We calculated maximum zone-centre phonon frequency without LO shift and elastic constant C13 for 14 crystals of space group R3m with SevenNet-0+D3(BJ), using SevenNet. The table gives the results.

```
crystal       max. phonon at Γ, no LO shift (cm⁻¹)  C13 (GPa)
SbAsTeSe2                                      192      41.06
SbAsTe2S                                       201      29.68
BiSbTe2S                                       214      38.89
MnCdSe2                                        220      39.69
ScSb3Te3Se3                                    222      31.61
Zn5Hg2Te6S                                     271      36.15
Mg2Zn3Cd2Te7                                   276      31.95
Mg2Zn3Cd2Se7                                   298      38.77
ZnAlAsSe                                       304      44.28
AlHgAsSe                                       319      43.59
Mg2Zn3Cd2S7                                    348      44.14
AlGa4P5                                        392      56.58
Al4TeSeS2                                      456      11.24
NbSbN2Cl2                                      542      29.60
```

The elastic constant C13 ranges from 11.24 GPa for Al4TeSeS2 to 56.58 GPa for AlGa4P5. In this set, the elastic constant C13 does not follow the maximum zone-centre phonon frequency without LO shift in any clear way.